Values of elastic constant C12 and minimum optical phonon frequency for 7 crystals that contain scandium follow. They were calculated with SevenNet-0 in SevenNet 0.13.0.

| crystal | structure | C12 (GPa) | min. optical phonon at Γ (cm⁻¹) |
|---|---|---|---|
| Sc4AlN5 | I4/mmm | 118.22 | -151 |
| ScInCdO4 | R3m | 129.33 | 56 |
| Sc3TiN4 | Pm-3m | 130.65 | -109 |
| ScHfCo4 | F-43m | 133.37 | 91 |
| LuSc3Al2Ga2O12 | R3 | 154.51 | 114 |
| ScInO3 | R-3c | 165.26 | -139 |
| LaSc2AlO6 | P-3m1 | 185.98 | -188 |

At 185.98 GPa, the elastic constant C12 of LaSc2AlO6 is the highest elastic constant C12 in the table. At 118.22 GPa, that of Sc4AlN5 is the lowest elastic constant C12. The minimum optical phonon frequency does not follow the elastic constant C12 in any clear way here. Mean elastic constant C12: 158.77 GPa for the 4 crystals that contain oxygen, 127.41 GPa for the rest. ScInCdO4 and Sc3TiN4 have nearly the same elastic constant C12 (129.33 GPa and 130.65 GPa) but a clearly different minimum optical phonon frequency (56 cm⁻¹ and -109 cm⁻¹). Imaginary frequencies are listed as negative numbers. Where one appears, the structure is not stable in this form.